Crystals that contain nitrogen, density, mean nearest-neighbour distance and formation energy

For each of 7 crystals that contain nitrogen, the density, mean nearest-neighbour distance and formation energy were calculated with revTPSS, using VASP, and are entered in the table.

```
crystal          density (g/cm³)  mean nearest-neighbour distance (Å)  formation energy (eV/atom)
Y3AlInN5 (R3m)               6.1                                 2.33                     -1.1932
TiMoN2 (P4/mmm)              7.3                                 2.14                     -0.9483
Sn3N4 (Fd-3m)                7.3                                 2.13                      0.0441
VMoN2 (P-3m1)                7.8                                 2.10                     -0.8028
NbRuN2 (P4/mmm)              8.8                                 2.16                     -0.1176
Zr3HfN4 (Pm-3m)              8.9                                 2.28                     -1.8627
PaN (wurtzite)              11.2                                 2.20                     -1.0871
```

Most crystals with a larger mean nearest-neighbour distance have a lower formation energy, but the trend is not strict. Against the trend, Y3AlInN5 has a formation energy of -1.1932 eV/atom, higher than the -1.8627 eV/atom of Zr3HfN4, even though its mean nearest-neighbour distance of 2.33 Å is larger than the 2.28 Å of Zr3HfN4. Of all entries, Sn3N4 shows the highest formation energy (0.0441 eV/atom) and Zr3HfN4 the lowest (-1.8627 eV/atom).